**Calculated density and bulk modulus for crystals of space group Cmmm**

Using Quantum ESPRESSO with PBE, the density and bulk modulus were calculated for 6 crystals of space group Cmmm. The table shows the results.

```
crystal    density (g/cm³)  bulk modulus (GPa)
MgZnF4               3.891                  95
MgNiF4               3.834                  98
MgZnO2               3.952                 112
Sc2GaInN4            5.959                 178
GeSnO4               6.343                 188
SiGeO4               5.136                 239
```

On the whole, the bulk modulus is higher where the density is higher. Compare MgZnF4 with MgNiF4. The density of MgZnF4 is higher (3.891 g/cm³ against 3.834 g/cm³), while its bulk modulus is lower (95 GPa against 98 GPa).